## A table of change in volume per atom and density of states near the Fermi level for point defects in crystals that contain carbon

The table below gives the change in volume per atom and density of states near the Fermi level for 18 point defects in crystals that contain carbon. All numbers come from LAK calculations run in VASP 6.6.1.

```json
[
  {"crystal": "Si5Ge3Sn3C5", "crystal structure": "Pm", "defect": "20% B", "change in volume (%)": 1.36, "DOS within 0.4 eV of the Fermi level (states/eV per atom)": 0.07},
  {"crystal": "Si6SnC", "crystal structure": "R3m", "defect": "Bi-doped, cell of 32 atoms", "change in volume (%)": 0.94, "DOS within 0.4 eV of the Fermi level (states/eV per atom)": 0.12},
  {"crystal": "Si2GeC", "crystal structure": "P3m1", "defect": "25% B", "change in volume (%)": 1.21, "DOS within 0.4 eV of the Fermi level (states/eV per atom)": 0.12},
  {"crystal": "Ge3C", "crystal structure": "P-4m2", "defect": "16.7% Ga", "change in volume (%)": -0.42, "DOS within 0.4 eV of the Fermi level (states/eV per atom)": 0.13},
  {"crystal": "Zr2Hf3C5", "crystal structure": "R-3m", "defect": "20% N", "change in volume (%)": -1.39, "DOS within 0.4 eV of the Fermi level (states/eV per atom)": 0.14},
  {"crystal": "SiC", "crystal structure": "Cm", "defect": "N-doped, cell of 30 atoms", "change in volume (%)": 2.09, "DOS within 0.4 eV of the Fermi level (states/eV per atom)": 0.14},
  {"crystal": "Hf2TiC3", "crystal structure": "Immm", "defect": "16.7% N", "change in volume (%)": -1.11, "DOS within 0.4 eV of the Fermi level (states/eV per atom)": 0.15},
  {"crystal": "HfTiC2", "crystal structure": "C2/m", "defect": "25% Nb", "change in volume (%)": 1.13, "DOS within 0.4 eV of the Fermi level (states/eV per atom)": 0.16},
  {"crystal": "HfC", "crystal structure": "I4/mmm", "defect": "25% P, +1% biaxial strain in the (001) plane", "change in volume (%)": 4.23, "DOS within 0.4 eV of the Fermi level (states/eV per atom)": 0.17},
  {"crystal": "NbSi3C4", "crystal structure": "P3m1", "defect": "25% N", "change in volume (%)": 5.14, "DOS within 0.4 eV of the Fermi level (states/eV per atom)": 0.20},
  {"crystal": "Ti4C3N", "crystal structure": "Pm-3m", "defect": "F-doped, cell of 32 atoms", "change in volume (%)": 1.28, "DOS within 0.4 eV of the Fermi level (states/eV per atom)": 0.24},
  {"crystal": "Zr3Ta2C5", "crystal structure": "R-3m", "defect": "20% N", "change in volume (%)": -1.40, "DOS within 0.4 eV of the Fermi level (states/eV per atom)": 0.25},
  {"crystal": "TaNbC", "crystal structure": "P3m1", "defect": "11.1% V", "change in volume (%)": -1.20, "DOS within 0.4 eV of the Fermi level (states/eV per atom)": 0.28},
  {"crystal": "Ti3GeC2", "crystal structure": "P6_3/mmc", "defect": "25% Sn", "change in volume (%)": 2.17, "DOS within 0.4 eV of the Fermi level (states/eV per atom)": 0.31},
  {"crystal": "NbC", "crystal structure": "rock salt", "defect": "25% Cl", "change in volume (%)": 13.34, "DOS within 0.4 eV of the Fermi level (states/eV per atom)": 0.31},
  {"crystal": "Ti2TaSiC2", "crystal structure": "P-6m2", "defect": "25% W", "change in volume (%)": -0.33, "DOS within 0.4 eV of the Fermi level (states/eV per atom)": 0.38},
  {"crystal": "Hf2Ta3C5", "crystal structure": "I4/mmm", "defect": "20% O", "change in volume (%)": 0.58, "DOS within 0.4 eV of the Fermi level (states/eV per atom)": 0.38},
  {"crystal": "Ti3VC2N2", "crystal structure": "R3m", "defect": "25% S", "change in volume (%)": 6.37, "DOS within 0.4 eV of the Fermi level (states/eV per atom)": 0.46}
]
```

Ti3VC2N2 with 25% S has a density of states near the Fermi level of 0.46 states/eV per atom. This is the highest density of states near the Fermi level in the table. Si5Ge3Sn3C5 with 20% B has the lowest density of states near the Fermi level, at 0.07 states/eV per atom. I could not find a clear trend between the density of states near the Fermi level and the change in volume per atom in this table.